### Crystals that contain scandium: density and volume per atom

We calculated the density and volume per atom of 9 crystals that contain scandium with PBE, using the unnamed plane-wave code. The values are collected below. The column for mean atomic mass is taken from the formula of each crystal rather than calculated.

```json
[
  {"crystal": "Sc4Mo (Pm-3m)", "density (g/cm³)": 3.57, "volume per atom (Å³)": 25.7, "mean atomic mass (u)": 55},
  {"crystal": "Sc5SbSe2 (P6/mmm)", "density (g/cm³)": 2.59, "volume per atom (Å³)": 40.4, "mean atomic mass (u)": 63},
  {"crystal": "Sc5Al (P4/mmm)", "density (g/cm³)": 3.03, "volume per atom (Å³)": 23.0, "mean atomic mass (u)": 42},
  {"crystal": "Ca2ScC (P4_2/mmc)", "density (g/cm³)": 1.79, "volume per atom (Å³)": 31.9, "mean atomic mass (u)": 34},
  {"crystal": "Sc3Zr (P6_3/mmc)", "density (g/cm³)": 3.89, "volume per atom (Å³)": 24.1, "mean atomic mass (u)": 57},
  {"crystal": "ScRe3 (I4/mmm)", "density (g/cm³)": 15.63, "volume per atom (Å³)": 16.0, "mean atomic mass (u)": 151},
  {"crystal": "ScPb2 (P6/mmm)", "density (g/cm³)": 9.00, "volume per atom (Å³)": 28.2, "mean atomic mass (u)": 153},
  {"crystal": "ScSn3Se (Pm-3m)", "density (g/cm³)": 4.63, "volume per atom (Å³)": 34.4, "mean atomic mass (u)": 96},
  {"crystal": "ScSi4O (P6/mmm)", "density (g/cm³)": 3.10, "volume per atom (Å³)": 15.5, "mean atomic mass (u)": 29}
]
```

Sorting by mean atomic mass roughly sorts by density too: a higher mean atomic mass mostly goes with a higher density. Sc5SbSe2 goes against this tendency. Its mean atomic mass is higher than that of Sc4Mo (63 u against 55 u), yet its density is lower (2.59 g/cm³ against 3.57 g/cm³). Density equals mean atomic mass divided by volume per atom. The atoms of Sc5SbSe2 are heavier than those of Sc4Mo, but they also occupy more space, 40.4 Å³ against 25.7 Å³, which makes Sc5SbSe2 the less dense of the two. ScRe3 and ScPb2 are almost equal in mean atomic mass, 151 u and 153 u, while the density is 15.63 g/cm³ for ScRe3 and 9.00 g/cm³ for ScPb2.